The table lists the mean nearest-neighbour distance and density of 15 crystals of two elements, calculated with WC in GPAW 26.7.0.

| crystal | structure | mean nearest-neighbour distance (Å) | density (g/cm³) |
|---|---|---|---|
| AgPt | P4/nmm | 2.7797 | 15.9 |
| Hg2O | Pn-3m | 2.2273 | 10.2 |
| CoSn | CsCl type | 2.6936 | 9.8 |
| NbN | rock salt | 2.1889 | 8.5 |
| WO3 | P4/nmm | 1.8228 | 6.9 |
| NbP | I4_1md | 2.5212 | 6.6 |
| NbP | rock salt | 2.5155 | 6.5 |
| GaN | wurtzite | 1.9714 | 5.9 |
| TiO2 | fluorite | 2.0734 | 4.8 |
| AgCl | wurtzite | 2.5467 | 4.6 |
| SiSn | wurtzite | 2.5911 | 4.5 |
| Si3Sn | P3m1 | 2.4173 | 3.6 |
| Si7Sn | Amm2 | 2.3792 | 3.0 |
| Si7Ge | P-4m2 | 2.3617 | 2.7 |
| K3Sb | Fm-3m | 3.6323 | 2.7 |

Separating the 4 crystals that contain silicon from the others gives mean density values of 3.5 g/cm³ and 7.5 g/cm³, respectively. Within the present data, the density gives no clear indication of the mean nearest-neighbour distance.